Calculations with PBEsol, run in PySCF 2.15.1, supplied the densities of states near the Fermi level of the 6 crystals that contain copper collected in the table below. The crystal structures used here had previously been brought to equilibrium with PBE. The mean atomic mass listed in the table is not a result of the calculations. It follows directly from the chemical formula.

```
crystal  structure  DOS within 0.2 eV of the Fermi level (states/eV per atom)  mean atomic mass (u)
CuScO2      P4/mmm                                                       0.30                    35
Al2CoCu    Heusler                                                       0.53                    44
Cu2NCl       P-4m2                                                       0.45                    44
InCuO2        P4mm                                                       0.38                    53
Cu2IN        P-4m2                                                       0.70                    67
Cu2Pt        P-3m1                                                       0.37                   107
```

At one end of the range stands Cu2IN, whose density of states near the Fermi level of 0.70 states/eV per atom is the highest here. At the other end is CuScO2, with 0.30 states/eV per atom. The density of states near the Fermi level and the mean atomic mass show no clear connection in this table.